Listed below are the volume per atom and elastic constant C44 of 9 crystals of three elements, as calculated with r2SCAN+rVV10 in the unnamed code.

```
crystal	volume per atom (Å³)	C44 (GPa)
Pb3I5Br (P3m1)	41.288	6
Hf3Te5Se (R3)	30.093	12
Ga2TeSe (P6_3mc)	27.485	9
W3MoTe8 (P-6m2)	25.694	19
WMoSe4 (P-6m2)	20.657	16
SrBi2O6 (P-31m)	15.782	40
PtSeO (P3m1)	15.009	42
Al3NiPt (P3m1)	14.693	95
ZnBe3O4 (I-42m)	7.877	157
```

In most cases, the elastic constant C44 is lower where the volume per atom is larger. An exception to this tendency is provided by Hf3Te5Se and Ga2TeSe: Hf3Te5Se has the larger volume per atom of the two (30.093 Å³ against 27.485 Å³), yet its elastic constant C44 (12 GPa) is higher than that of Ga2TeSe (9 GPa). The volume per atom is largest for Pb3I5Br (41.288 Å³) and smallest for ZnBe3O4 (7.877 Å³). A mean volume per atom of 12.889 Å³ is obtained for the 3 crystals that contain oxygen, and one of 26.652 Å³ for the rest.